Computed lattice parameter b, lattice parameter c and bulk modulus across crystals of space group P1

Calculated lattice parameter b, lattice parameter c and bulk modulus are given for 6 crystals of space group P1, using PBE+D3(BJ) as implemented in VASP 6.6.1.

```
crystal    b (Å)  c (Å)  bulk modulus (GPa)
Be4I5Br3    6.89   8.24                   9
Ti2Br3Cl5   6.27   7.42                  13
SeS5        6.18   6.19                  17
In4SeS3     5.93   6.19                  35
Sb3AsP4     5.66   5.88                  35
SbAs3P4     5.53   5.71                  40
```

Bulk moduli range from 9 GPa for Be4I5Br3 to 40 GPa for SbAs3P4. Crystals with a larger lattice parameter b tend to have a lower bulk modulus.